### Computed values for crystals of space group F-43m: density and mean nearest-neighbour distance

I calculated the density and mean nearest-neighbour distance of 12 crystals of space group F-43m with PW91, using VASP, and put the results in the table below.

| crystal | density (g/cm³) | mean nearest-neighbour distance (Å) |
|---|---|---|
| TaMnAlCo | 10.188 | 2.57 |
| Hf5GeN8 | 9.948 | 2.06 |
| NiCuAgSn | 9.353 | 2.72 |
| TaTeS | 7.506 | 2.60 |
| NbMnAlCo | 7.393 | 2.57 |
| GeSn5N8 | 7.055 | 2.08 |
| CaLiPb2 | 6.606 | 3.35 |
| BaSrZrSnO6 | 6.062 | 2.26 |
| SrCaOsH6 | 5.187 | 1.94 |
| VMnCr4O8 | 4.864 | 1.99 |
| CaLiZn2 | 3.824 | 2.93 |
| Mg2SeS | 2.665 | 2.50 |

The mean nearest-neighbour distance tells you little about the density in this table. I don't see a consistent pattern. Of all the entries, TaMnAlCo comes out with the highest density (10.188 g/cm³), while the lowest density belongs to Mg2SeS (2.665 g/cm³).